Table of maximum atomic spin moment and maximum gap near the Fermi level for point defects in crystals that contain germanium

Listed below are 9 point defects in crystals that contain germanium. Their maximum atomic spin moment and maximum gap near the Fermi level were calculated in VASP with PBE0. The structures used had been relaxed with r2SCAN.

| crystal | crystal structure | defect | max. spin moment of an atom (μB) | max. gap near the Fermi level (eV) |
|---|---|---|---|---|
| ZrHfGe2O8 | I-4 | 25% Ga | 0.14 | 5.494 |
| SiGeN2O | Cc | 16.7% Ga | 0.22 | 4.632 |
| ZrGeO4 | I4_1/a | Ta-doped, cell of 24 atoms | 0.77 | 3.677 |
| TiGeO4 | I4_1/a | Nb-doped, cell of 24 atoms | 0.46 | 3.304 |
| Si5GeN8 | Pm | Si vacancy (site 4 of 5), cell of 27 atoms | 0.63 | 2.694 |
| SiGeSnN4 | Imma | Ga-doped, cell of 28 atoms | 0.12 | 2.493 |
| Si3Ge3N8 | Cc | Si vacancy (site 1 of 3), cell of 27 atoms | 0.70 | 2.088 |
| ZnGeO3 | R3c | Cu-doped, cell of 40 atoms | 0.67 | 2.014 |
| GeO2 | Pbcn | 25% Ag | 0.35 | 1.671 |

No clear link between maximum gap near the Fermi level and maximum atomic spin moment appears here. Maximum gap near the Fermi level is largest for ZrHfGe2O8 with 25% Ga (5.494 eV) and smallest for GeO2 with 25% Ag (1.671 eV).